Here we compare 15 crystals of space group F-43m that contain molybdenum by their formation energy, volume per atom and density of states near the Fermi level. The values are not measured but calculated, with PBEsol in VASP 6.6.1. The mean atomic mass needs no calculation of this kind, since it follows from the formula alone. Calculations of this kind do not show whether all of these crystals can actually be made, and some of them exist only on paper.

| crystal | formation energy (eV/atom) | volume per atom (Å³) | mean atomic mass (u) | DOS within 0.2 eV of the Fermi level (states/eV per atom) |
|---|---|---|---|---|
| TaIrWMo | −0.085 | 15.641 | 163.24 | 1.0 |
| TiPt4Mo | −0.134 | 15.953 | 154.02 | 1.1 |
| TiIr4Mo | −0.036 | 15.406 | 152.12 | 1.3 |
| TaRhWMo | −0.036 | 15.542 | 140.91 | 1.2 |
| TaNbMo4 | 0.080 | 16.702 | 109.61 | 1.2 |
| LuNbMo4 | 0.027 | 17.576 | 108.61 | 0.5 |
| Co4WMo | −0.019 | 11.590 | 85.92 | 1.7 |
| HfCo4Mo | −0.171 | 12.213 | 85.03 | 1.6 |
| NbCo4Mo | −0.094 | 11.877 | 70.76 | 1.8 |
| ZrCo4Mo | −0.130 | 12.340 | 70.48 | 1.6 |
| CoNi2Mo | 0.070 | 11.472 | 68.07 | 1.2 |
| TiCu4Mo | 0.126 | 12.764 | 66.33 | 1.3 |
| TiCo4Mo | −0.149 | 11.612 | 63.26 | 1.7 |
| TiV4Mo | −0.010 | 14.044 | 57.93 | 1.4 |
| KLiMoCl6 | −1.285 | 24.390 | 39.41 | 0.5 |

By and large, the volume per atom falls as the density of states near the Fermi level rises in this table, so that a higher density of states near the Fermi level usually means a smaller volume per atom. The tendency has exceptions. One is ZrCo4Mo, which has a higher density of states near the Fermi level than CoNi2Mo (1.6 states/eV per atom against 1.2 states/eV per atom) but a volume per atom of 12.340 Å³, larger than the 11.472 Å³ of CoNi2Mo. Of all the crystals listed, KLiMoCl6 has the largest volume per atom (24.390 Å³) and CoNi2Mo the smallest (11.472 Å³). Along TiCo4Mo 11.612 Å³, ZrCo4Mo 12.340 Å³, HfCo4Mo 12.213 Å³, where one element moves down its group while the rest stay the same, the volume per atom follows no consistent direction.